**Crystals that contain tungsten: density, density of states near the Fermi level and volume per atom**

For 7 crystals that contain tungsten, I calculated density, density of states near the Fermi level and volume per atom with RPBE in the unnamed plane-wave code, and the table collects them.

| crystal | density (g/cm³) | DOS within 0.2 eV of the Fermi level (states/eV per atom) | volume per atom (Å³) |
|---|---|---|---|
| NbW2Mo (Pmmm) | 13.86 | 0.428 | 16.7 |
| TiWPC (R3m) | 8.75 | 0.554 | 13.0 |
| WMoN (P2/m) | 13.21 | 0.571 | 12.3 |
| TiWCO (R3m) | 9.80 | 0.263 | 11.0 |
| TiWBC (R3m) | 9.71 | 0.386 | 10.9 |
| TiWCN (R3m) | 10.37 | 0.342 | 10.3 |
| WSiO4 (Cmmm) | 7.83 | 0.241 | 9.8 |

Crystals with a higher density of states near the Fermi level mostly have a larger volume per atom as well, though not in every case. Not every crystal follows the trend. For WMoN the density of states near the Fermi level is 0.571 states/eV per atom, higher than the 0.428 states/eV per atom of NbW2Mo, and still its volume per atom (12.3 Å³) is smaller than that of NbW2Mo (16.7 Å³). For WSiO4 the volume per atom is 9.8 Å³, the smallest in the set, whereas NbW2Mo reaches 16.7 Å³, the largest.